Crystals that contain nitrogen, calculated elastic constant C12, mean nearest-neighbour distance and elastic constant C33

The table lists the elastic constant C12, mean nearest-neighbour distance and elastic constant C33 of 13 crystals that contain nitrogen, calculated with PBEsol in VASP 6.6.1. Unlike the other columns, the mean atomic mass follows directly from the formula.

| crystal | structure | C12 (GPa) | mean nearest-neighbour distance (Å) | C33 (GPa) | mean atomic mass (u) |
|---|---|---|---|---|---|
| TiNb2N3 | P-6m2 | 193.7 | 2.180 | 798.9 | 45.9 |
| Ta5NbN6 | P-62m | 229.1 | 2.078 | 713.8 | 90.1 |
| NbMoN2 | P-6m2 | 240.6 | 2.182 | 641.9 | 54.2 |
| AlInB2N4 | R3m | 233.4 | 1.682 | 616.1 | 27.4 |
| ZrHf2C2N | I4mm | 159.2 | 2.273 | 570.8 | 81.0 |
| AlGa2N3 | P-3m1 | 126.2 | 2.072 | 564.4 | 34.7 |
| HfW5N6 | P-6m2 | 250.0 | 2.155 | 559.9 | 98.5 |
| AlInB2N4 | P-4m2 | 61.3 | 1.732 | 467.3 | 27.4 |
| ZrSi3GeSnN8 | R3m | 137.2 | 1.910 | 393.9 | 34.2 |
| Lu3InN4 | P4/mmm | 89.2 | 2.321 | 371.6 | 87.0 |
| Zr3CN | R-3 | 150.3 | 2.268 | 347.9 | 59.9 |
| YGaN2 | R3m | 84.2 | 2.027 | 271.1 | 46.7 |
| RbN2 | I4/mmm | 28.6 | 1.726 | 100.5 | 37.8 |

As a rule, though with exceptions, the crystals with a higher elastic constant C12 also have a higher elastic constant C33. HfW5N6 and TiNb2N3 run against this tendency: HfW5N6 has the higher elastic constant C12 (250.0 GPa against 193.7 GPa), yet its elastic constant C33 is lower (559.9 GPa against 798.9 GPa). Zr3CN and AlInB2N4 (P-4m2) form a further exception: Zr3CN has the higher elastic constant C12 (150.3 GPa against 61.3 GPa), yet its elastic constant C33 is lower than that of AlInB2N4 (P-4m2) (347.9 GPa against 467.3 GPa). The mean elastic constant C33 is 718.2 GPa among the 3 crystals that contain niobium and 426.4 GPa among the others. Of the crystals listed, TiNb2N3 has the highest elastic constant C33 (798.9 GPa) and RbN2 the lowest elastic constant C33 (100.5 GPa).